Crystals of two elements: density and mean nearest-neighbour distance

For 11 crystals of two elements I ran HSE12s calculations in the unnamed code. The table shows the resulting density and mean nearest-neighbour distance. The mean atomic mass in the table is taken from the formula and is not a calculation result.

```
crystal             mean atomic mass (u)  density (g/cm³)  mean nearest-neighbour distance (Å)
SiC (zinc blende)                     20            3.263                               1.8784
Al2Ge3 (Fmmm)                         54            5.103                               2.7514
Zn2Ge3 (C2/m)                         70            6.432                               2.6086
Cd2Ge3 (C2/m)                         89            6.968                               2.7414
NbMo (CsCl type)                      94            9.569                               2.7715
TaNi (P4/nmm)                        120           14.061                               2.5600
TaPd (P4/nmm)                        144           14.637                               2.6823
TaRh (P4/nmm)                        142           14.836                               2.5923
WMo (CsCl type)                      140           14.944                               2.7231
PtRh3 (Cu3Au type)                   126           15.170                               2.6915
TaPt (P4/nmm)                        188           18.838                               2.6806
```

I get the largest mean nearest-neighbour distance for NbMo, 2.7715 Å, and the smallest mean nearest-neighbour distance for SiC, 1.8784 Å. For these entries the mean nearest-neighbour distance and the mean atomic mass look unrelated, at least without a clear trend one way or the other. I find almost equal mean nearest-neighbour distance values for Al2Ge3 and WMo, 2.7514 Å and 2.7231 Å, but a clear gap in the mean atomic mass, 54 u against 140 u.